Effective hole mass and minimum direct gap across a set of crystals that contain nitrogen

The following table summarises calculated effective hole mass and minimum direct gap for 7 crystals that contain nitrogen, obtained with LAK in VASP 6.6.1. The crystal structures used here had been relaxed beforehand with r2SCAN+rVV10.

| crystal | structure | hole mass (mₑ) | minimum direct gap (eV) |
|---|---|---|---|
| ScB2N3 | Fmm2 | 1.19 | 2.782 |
| AlB2N3 | Fmm2 | 1.13 | 4.393 |
| GaB2N3 | Fmm2 | 1.12 | 4.292 |
| InB2N3 | Fmm2 | 1.09 | 3.655 |
| Al2B4P3N3 | Amm2 | 0.67 | 1.679 |
| Al2B4As3N3 | Amm2 | 0.59 | 1.483 |
| AlGa2N3 | Fmm2 | 1.01 | 2.587 |

Of the crystals listed, ScB2N3 has the largest effective hole mass (1.19 mₑ), while the smallest effective hole mass belongs to Al2B4As3N3 (0.59 mₑ). Sorting the crystals by minimum direct gap reveals a general tendency for the effective hole mass to be larger where the minimum direct gap is larger. The trend does not hold for every pair. For GaB2N3 the minimum direct gap is 4.292 eV, larger than the 2.782 eV of ScB2N3, but the effective hole mass of GaB2N3 is 1.12 mₑ, which is smaller than the 1.19 mₑ found for ScB2N3.